Here we have 11 arsenic-doped crystals, and for each one the substitution energy, maximum gap near the Fermi level and maximum atomic spin moment were calculated with PBEsol, using the unnamed plane-wave code.

```
crystal     crystal structure                             defect  substitution energy (eV)  max. gap near the Fermi level (eV)  max. spin moment of an atom (μB)
In2Si2O7                Fd-3m         As-doped, cell of 44 atoms                       8.7                                 0.6                              0.18
In2Se3                      –  As-doped, sheet, cell of 30 atoms                       1.8                                 0.7                              0.28
Zn2CdS3                 I-4m2         As-doped, cell of 30 atoms                       2.5                                 1.0                              0.21
In2SeS                      –  As-doped, sheet, cell of 32 atoms                       1.9                                 1.1                              0.21
ZnAg2SiS4                  Pc         As-doped, cell of 32 atoms                       2.0                                 1.2                              0.22
ZnS                    P6_3mc         As-doped, cell of 32 atoms                       3.8                                 1.2                              0.33
Mg2CdSe3                   Cc         As-doped, cell of 36 atoms                       2.8                                 1.3                              0.33
V2O5                     Pmmn         As-doped, cell of 28 atoms                       2.8                                 1.3                              0.89
KZn2BBr2O3                R32         As-doped, cell of 36 atoms                       5.8                                 1.8                              0.22
BaAl2Se2S2               Cccm         As-doped, cell of 28 atoms                       2.9                                 2.2                              0.36
Li2O             antifluorite         As-doped, cell of 48 atoms                       7.8                                 2.8                              0.33
```

- As-doped Li2O comes out with the largest maximum gap near the Fermi level in the table, 2.8 eV, while As-doped In2Si2O7 has the smallest, 0.6 eV.
- The maximum atomic spin moment and the maximum gap near the Fermi level go the same way on the whole, in that the larger the one, the larger the other, as a rule rather than without fail.
- The tendency does not hold for every pair. As-doped ZnS has the larger maximum atomic spin moment (0.33 μB against 0.22 μB for As-doped KZn2BBr2O3), yet its maximum gap near the Fermi level of 1.2 eV is smaller than that of As-doped KZn2BBr2O3, at 1.8 eV.
- Comparing As-doped V2O5 with As-doped Li2O gives another case that breaks the pattern, since As-doped V2O5 has the larger maximum atomic spin moment, 0.89 μB compared with 0.33 μB, and yet its maximum gap near the Fermi level of 1.3 eV is smaller than the 2.8 eV of As-doped Li2O.
- Averaged over the 3 crystals that contain indium, the maximum gap near the Fermi level is 0.8 eV. For the remaining ones it is 1.6 eV.

All the defects are neutral, with energies taken for atoms exchanged with the pure elements.